Here we compare 8 crystals that contain nitrogen by their mean nearest-neighbour distance, Poisson's ratio and elastic constant C33. All values come from calculations with MACE-MPA-0 in MACE.

| crystal | structure | mean nearest-neighbour distance (Å) | Poisson's ratio | C33 (GPa) |
|---|---|---|---|---|
| Ti2Mo2CN | I-4m2 | 2.055 | 0.28 | 138 |
| InBPN | P3m1 | 1.826 | 0.28 | 190 |
| Al6AsP2N3 | P3m1 | 2.056 | 0.33 | 224 |
| TiTaN2 | R-3m | 2.147 | 0.33 | 333 |
| ZrVN2 | P4/mmm | 2.202 | 0.31 | 421 |
| Zr3HfCr2N6 | P-3m1 | 2.211 | 0.27 | 437 |
| NbCrN2 | P4/mmm | 2.151 | 0.39 | 453 |
| TaAlN2 | P-3m1 | 2.090 | 0.26 | 585 |

In most cases, a crystal with a larger mean nearest-neighbour distance also shows a higher elastic constant C33. ZrVN2 runs against this tendency: its mean nearest-neighbour distance is larger than that of TaAlN2 (2.202 Å against 2.090 Å), yet its elastic constant C33 is lower (421 GPa against 585 GPa).